## Electron affinity, band gap and ionisation energy across films that contain selenium

This table covers 9 films that contain selenium. Their electron affinity, band gap and ionisation energy were calculated in GPAW at the HSE06@PBE level. Before these calculations, the crystal structures were relaxed with PBEsol.

```
crystal	crystal structure	film	electron affinity (eV)	band gap (eV)	ionisation energy (eV)
Na3AlGeSe(010)	Ima2	20.6 Å	1.91	0.95	2.857
GePbSe2(110)	–	9 Å, Ge at the surface	4.41	1.13	5.543
Ge3TeSeS(010)	Cm	4.0 Å	3.68	1.43	5.102
BaSeS3(100)	P2_1/m	16.3 Å	3.33	1.93	5.258
Sn2SeS3(110)	Imm2	5.2 Å	4.36	1.97	6.326
Rb2Se(111)	antifluorite	18.4 Å	1.11	2.61	3.717
ZnSe(110)	zinc blende	11.9 Å	3.60	2.74	6.344
Zn2CdSe3(10-10)	P6_3mc	3.5 Å	3.30	2.85	6.158
BaSeO3(010)	P2_1/m	8.5 Å	1.94	5.05	6.985
```

Crystals with a larger band gap tend to have a higher ionisation energy as well. Compare Rb2Se(111) and GePbSe2(110): Rb2Se(111) has the larger band gap, 2.61 eV against 1.13 eV, yet its ionisation energy of 3.717 eV is lower than the 5.543 eV found for GePbSe2(110). Averaged over the 3 entries that contain germanium, the band gap is 1.17 eV. For the rest it is 2.86 eV. In this set, the band gap is largest for BaSeO3(010) (5.05 eV) and smallest for Na3AlGeSe(010) (0.95 eV).